# The surface energy, mean nearest-neighbour distance and band gap of films that contain zinc, calculated

This table holds surface energy, mean nearest-neighbour distance and band gap of 10 films that contain zinc, all worked out by calculation in SIESTA with PBE.

| crystal | crystal structure | film | surface energy (J/m²) | mean nearest-neighbour distance (Å) | band gap (eV) |
|---|---|---|---|---|---|
| CdZnS2(11-20) | R3m | 5.9 Å | 0.5 | 2.380 | 2.21 |
| Zn3Ge(100) | I4/mmm | 4.0 Å | 1.0 | 2.770 | 0.00 |
| ZnSiP2(11-20) | R3m | 3.8 Å | 0.5 | 2.232 | 1.48 |
| ZnAl2(10-10) | CdI2 type | 12.1 Å | 1.0 | 2.727 | 0.00 |
| MgZnHgS3(11-20) | P3m1 | 7.9 Å | 0.4 | 2.404 | 2.03 |
| ZnCuSe2(11-20) | R3m | 7.9 Å | 0.4 | 2.404 | 0.00 |
| Ta2ZnO6(001) | C2 | 11.7 Å | 1.2 | 1.879 | 3.90 |
| ZnS(110) | zinc blende | 11.6 Å | 0.5 | 2.337 | 2.50 |
| Zn4CdTe5(100) | I-4m2 | 8.9 Å | 0.3 | 2.676 | 1.80 |
| ZnTe(10-10) | wurtzite | 3.8 Å | 0.2 | 2.658 | 2.23 |

Knowing the mean nearest-neighbour distance of a crystal in this table says little about its surface energy. Of the crystals listed, Ta2ZnO6(001) has the highest surface energy (1.2 J/m²). The lowest belongs to ZnTe(10-10) (0.2 J/m²).